# Calculated elastic constant C33, formation energy and shear modulus of crystals of space group P3m1

We computed the elastic constant C33, formation energy and shear modulus of 9 crystals of space group P3m1 with PET-OMat-S+D3(BJ) in UPET. The values are listed below.

| crystal | C33 (GPa) | formation energy (eV/atom) | shear modulus (GPa) |
|---|---|---|---|
| CdPbI4 | 20.86 | −0.8958 | 7.03 |
| VSnS4 | 38.61 | −0.6539 | 19.59 |
| GaIn3TeSeS2 | 38.85 | −0.4903 | 16.09 |
| BiSbS2 | 42.72 | −0.3493 | 18.95 |
| ZrHfSnS6 | 45.72 | −1.3080 | 26.88 |
| ZnCdHgTe3 | 74.94 | −0.2552 | 14.11 |
| ZnCd2Te2Se | 78.72 | −0.4227 | 15.09 |
| Ga5InSb3As3 | 122.32 | −0.1373 | 29.81 |
| Al3In3As5P | 122.56 | −0.2719 | 30.72 |

The highest elastic constant C33 in the table belongs to Al3In3As5P, with 122.56 GPa, and the lowest elastic constant C33 to CdPbI4, with 20.86 GPa. Looking down the table, one sees that the elastic constant C33 mostly follows the formation energy: crystals with a higher formation energy usually have a higher elastic constant C33. VSnS4 is an exception to this trend: its formation energy is higher than that of ZrHfSnS6 (−0.6539 eV/atom against −1.3080 eV/atom), yet its elastic constant C33 is lower (38.61 GPa against 45.72 GPa). The mean elastic constant C33 is 94.58 GPa for the 3 crystals that contain indium and 50.26 GPa for all other entries.